We calculated the extinction coefficient at 193 nm, median optical transition energy and refractive index at 193 nm of 8 crystals of space group Fm-3m at the r2SCAN (shifted to the HSE06 gap) level with VASP. The values are listed in the table below. The mean atomic mass is fixed by the chemical formula and is therefore not a result of the calculations.

| crystal | mean atomic mass (u) | extinction coefficient at 193 nm | median optical transition energy (eV) | refractive index at 193 nm |
|---|---|---|---|---|
| TiSnBr6 | 80.8 | 0.748 | 3.7 | 1.06 |
| LaTaSn2O6 | 65.3 | 1.707 | 5.6 | 1.88 |
| TaInSn2O6 | 62.9 | 2.470 | 6.2 | 2.33 |
| Ba2TaAsO6 | 62.7 | 1.609 | 7.6 | 2.77 |
| ScTaSn2O6 | 55.9 | 2.215 | 6.2 | 2.40 |
| TaAlSn2O6 | 54.1 | 2.850 | 6.3 | 2.49 |
| TiSnCl6 | 47.4 | 0.935 | 4.6 | 1.84 |
| TiSnF6 | 35.1 | 1.035 | 7.5 | 1.50 |

On the whole, the extinction coefficient at 193 nm tends to be higher where the refractive index at 193 nm is higher. A comparison of Ba2TaAsO6 and TaInSn2O6 runs against this tendency. Ba2TaAsO6 has the higher refractive index at 193 nm of the two (2.77 against 2.33), while its extinction coefficient at 193 nm (1.609) is lower than that of TaInSn2O6 (2.470).